# Calculated densities, crystals that contain indium

For 11 crystals that contain indium I ran PET-OMat-S calculations in UPET. The table gives the resulting densities. Unlike the other columns, the mean atomic mass needs no calculation. The formula gives it. Calculations of this kind do not show whether all of these crystals can be made. Some exist only on paper.

| crystal | structure | density (g/cm³) | mean atomic mass (u) |
|---|---|---|---|
| Al7InN8 | Pm | 3.8 | 25.98 |
| Al3Ga2InP6 | Pm | 3.3 | 43.42 |
| Al2In2AsP3 | Pm | 3.9 | 56.43 |
| Ga5InSb2AsP3 | Pm | 4.8 | 72.90 |
| In3AsP2 | P4mm | 5.8 | 80.22 |
| GaIn2As3 | P3m1 | 5.2 | 87.35 |
| Ga2InSb2P | Imm2 | 5.1 | 88.13 |
| In3CoCu | P3m1 | 8.3 | 93.39 |
| Ti2In5 | P4/mbm | 7.2 | 95.69 |
| GaIn2BiSe6 | R3 | 6.1 | 98.22 |
| InAuPd2 | P3m1 | 12.2 | 131.16 |

The mean atomic mass and the density tend to rise together in this table. Compare Ga2InSb2P and In3AsP2. The mean atomic mass of Ga2InSb2P is higher (88.13 u against 80.22 u), but its density, 5.1 g/cm³, is lower than that of In3AsP2, 5.8 g/cm³. For Ga2InSb2P the volume per atom is 28.8 Å³, for In3AsP2 only 23.0 Å³. This outweighs the heavier atoms of Ga2InSb2P, so Ga2InSb2P ends up less dense, as density is mean atomic mass over volume per atom.